## Crystals that contain germanium: static permittivity, birefringence, elastic constant C12 and electronic permittivity

We calculate the static permittivity, birefringence, elastic constant C12 and electronic permittivity of 6 crystals that contain germanium. We use LDA and run the calculations in VASP 6.6.1. The table below shows the results.

```
crystal       structure  static relative permittivity  birefringence, extraordinary less ordinary index  C12 (GPa)  electronic relative permittivity
MgZnGe2O6            R3                          12.1                                           -0.0634        161                             3.925
HfGeO4            I-4m2                          11.4                                            0.0122        110                             4.186
ZrGeO4            I-4m2                          12.2                                            0.0229        106                             4.379
HfPtGe     half-Heusler                          19.9                                            0.0000        144                            16.674
ZrPtGe     half-Heusler                          20.5                                            0.0000        135                            17.158
TiPtGe     half-Heusler                          23.8                                            0.0000        149                            19.202
```

MgZnGe2O6 has the highest elastic constant C12 in the table, at 161 GPa. ZrGeO4 has the lowest, at 106 GPa. The elastic constant C12 and the birefringence tend to move in opposite directions. A higher elastic constant C12 usually goes with a lower birefringence. Follow one element down its group: TiPtGe 149 GPa, ZrPtGe 135 GPa, HfPtGe 144 GPa. The elastic constant C12 does not change in one direction.